Using VASP with SCAN, we computed minimum direct gap, electron affinity and ionisation energy for 12 films that contain antimony. The values follow. Prior to these runs, each structure was relaxed with r2SCAN.

<table>
<tr><th>crystal</th><th>crystal structure</th><th>film</th><th>minimum direct gap (eV)</th><th>electron affinity (eV)</th><th>ionisation energy (eV)</th></tr>
<tr><td>B3SbAs2(010)</td><td>Imm2</td><td>15.7 Å</td><td>1.34</td><td>4.708</td><td>4.863</td></tr>
<tr><td>InSb(11-20)</td><td>wurtzite</td><td>9.2 Å</td><td>1.09</td><td>3.821</td><td>4.902</td></tr>
<tr><td>In3SbAs2(100)</td><td>I-4m2</td><td>8.8 Å</td><td>0.76</td><td>4.044</td><td>4.807</td></tr>
<tr><td>Na3Sb(0001)</td><td>P6_3/mmc</td><td>4.8 Å</td><td>0.93</td><td>1.892</td><td>2.822</td></tr>
<tr><td>AlIn2SbAs2(100)</td><td>Imm2</td><td>6.5 Å</td><td>0.85</td><td>4.583</td><td>5.051</td></tr>
<tr><td>AlSb(110)</td><td>zinc blende</td><td>11.0 Å</td><td>1.39</td><td>4.310</td><td>5.052</td></tr>
<tr><td>Al6SbAs3P2(010)</td><td>Cm</td><td>12.1 Å</td><td>1.79</td><td>3.765</td><td>5.466</td></tr>
<tr><td>InAlSb2(11-20)</td><td>P3m1</td><td>4.5 Å</td><td>1.64</td><td>3.746</td><td>5.373</td></tr>
<tr><td>Al4Sb3As(11-20)</td><td>R3m</td><td>10.7 Å</td><td>1.17</td><td>4.356</td><td>5.139</td></tr>
<tr><td>Al4GaSb5(100)</td><td>Imm2</td><td>4.4 Å</td><td>1.60</td><td>3.720</td><td>5.282</td></tr>
<tr><td>Ga2SbAs(11-20)</td><td>P3m1</td><td>10.6 Å</td><td>0.92</td><td>4.031</td><td>4.947</td></tr>
<tr><td>In3SbAsP(100)</td><td>Imm2</td><td>8.9 Å</td><td>0.79</td><td>4.041</td><td>4.834</td></tr>
</table>

Al6SbAs3P2(010) shows the highest ionisation energy here (5.466 eV), while Na3Sb(0001) shows the lowest (2.822 eV). Broadly, a crystal with a higher ionisation energy also has a larger minimum direct gap. This does not hold for AlIn2SbAs2(100) and B3SbAs2(010). Although AlIn2SbAs2(100) has the higher ionisation energy (5.051 eV against 4.863 eV), its minimum direct gap of 0.85 eV is smaller than the 1.34 eV of B3SbAs2(010).